Calculations with MVS in VASP provide the maximum atomic spin moment and Fermi velocity of 6 crystals that contain cobalt, which are set out in the table below. The crystal structures used in these calculations had previously been relaxed with PBEsol.

| crystal | max. spin moment of an atom (μB) | mean Fermi velocity (×10⁵ m/s) |
|---|---|---|
| AlCoCuRu (P4mm) | 1.5 | 3.17 |
| Mn2CdCo (F-43m) | 3.6 | 3.00 |
| MnCo (CsCl type) | 3.3 | 2.88 |
| MgMn2Co (F-43m) | 3.6 | 2.54 |
| Co2AuSn (P4/mmm) | 1.4 | 2.54 |
| CrCo2Ge (Heusler) | 2.4 | 1.81 |

For the 3 crystals that contain manganese, the maximum atomic spin moment averages 3.5 μB, whereas for the remaining crystals it averages 1.8 μB. The maximum atomic spin moment offers little guidance as to the Fermi velocity here, since the two show no clear connection across the table.